## Table of densities of states near the Fermi level for crystals of space group Pm-3n

This table gives the densities of states near the Fermi level of 8 crystals of space group Pm-3n, as obtained from PBE calculations carried out in GPAW 26.7.0. All structures were taken from an earlier relaxation with PBEsol. No calculation is needed for the mean atomic mass, which follows from the formula.

```
crystal	mean atomic mass (u)	DOS within 0.2 eV of the Fermi level (states/eV per atom)
GaMo3	89.39	0.450
Cr3Ga	56.43	0.657
Cr3Si	46.02	0.685
V3Ni	52.88	1.363
Mn3Ga	58.63	1.394
Nb3Sn	99.36	1.447
V3Sn	67.88	1.490
V3Ga	55.64	1.836
```

Among the crystals in the table, V3Ga has the highest density of states near the Fermi level (1.836 states/eV per atom) and GaMo3 has the lowest density of states near the Fermi level (0.450 states/eV per atom). The density of states near the Fermi level does not follow the mean atomic mass in any obvious way here. For the 3 crystals that contain vanadium, the mean density of states near the Fermi level comes to 1.563 states/eV per atom. The other crystals give a mean of 0.927 states/eV per atom. The mean atomic mass hardly distinguishes Cr3Ga (56.43 u) from V3Ga (55.64 u), but the density of states near the Fermi level does: 0.657 states/eV per atom against 1.836 states/eV per atom.